Fermi velocity, volume per atom, maximum atomic spin moment and density for a set of crystals of two elements

Below are the Fermi velocity, volume per atom, maximum atomic spin moment and density of 6 crystals of two elements. They come from PBEsol calculations in VASP 6.6.1.

| crystal | structure | mean Fermi velocity (×10⁵ m/s) | volume per atom (Å³) | max. spin moment of an atom (μB) | density (g/cm³) |
|---|---|---|---|---|---|
| MnSe | zinc blende | 2.148 | 24.6 | 4.295 | 4.520 |
| TbS | rock salt | 0.653 | 20.5 | 5.591 | 7.743 |
| TiAg | I4_1/amd | 2.524 | 16.6 | 1.014 | 7.801 |
| EuF2 | fluorite | 0.838 | 15.8 | 6.662 | 6.635 |
| CoAg | CsCl type | 3.027 | 13.6 | 1.655 | 10.179 |
| Co3Ru | P-6m2 | 3.354 | 11.2 | 1.609 | 10.309 |

- Crystals with a higher density tend to have a smaller volume per atom.
- An exception is TbS. Its density of 7.743 g/cm³ is higher than the 6.635 g/cm³ of EuF2. Its volume per atom of 20.5 Å³ is larger than the 15.8 Å³ of EuF2.
- Heavier atoms make TbS denser than EuF2. The mean atomic mass is 95.50 u for TbS and 63.32 u for EuF2. This more than offsets the larger volume per atom of TbS.